The table that follows reports the formation energy and net spin moment per atom of 12 crystals that contain cobalt, each calculated with PBE in VASP.

| crystal | structure | formation energy (eV/atom) | net moment per atom (μB) |
|---|---|---|---|
| MnCo2Au | Pmm2 | 0.09 | 1.737 |
| CoNi2Ru | F-43m | 0.22 | 1.035 |
| Fe4CoSiB2 | I4/mcm | −0.34 | 0.881 |
| Al2Co6Hg3 | P6_3/mcm | 0.28 | 0.863 |
| VCo2Ge | Heusler | −0.24 | 0.746 |
| AlCo | Pmm2 | −0.29 | 0.410 |
| Ca2Co12As7 | P-3 | −0.38 | 0.141 |
| Ta6Zn15Co8 | Fm-3m | −0.04 | 0.000 |
| MgCoO2 | Pmmm | −1.68 | 0.000 |
| Zr4CoP | P4/mcc | −0.64 | 0.000 |
| Sc2Co5B4 | Pbam | −0.45 | 0.000 |
| YCoGe | Pnma | −0.67 | 0.000 |

As a rule, though not without exceptions, a larger net spin moment per atom goes along with a higher formation energy in this set. Compare Fe4CoSiB2 with Ta6Zn15Co8. The net spin moment per atom is larger for Fe4CoSiB2 (0.881 μB against 0.000 μB), but the formation energy of Fe4CoSiB2 is lower (−0.34 eV/atom against −0.04 eV/atom).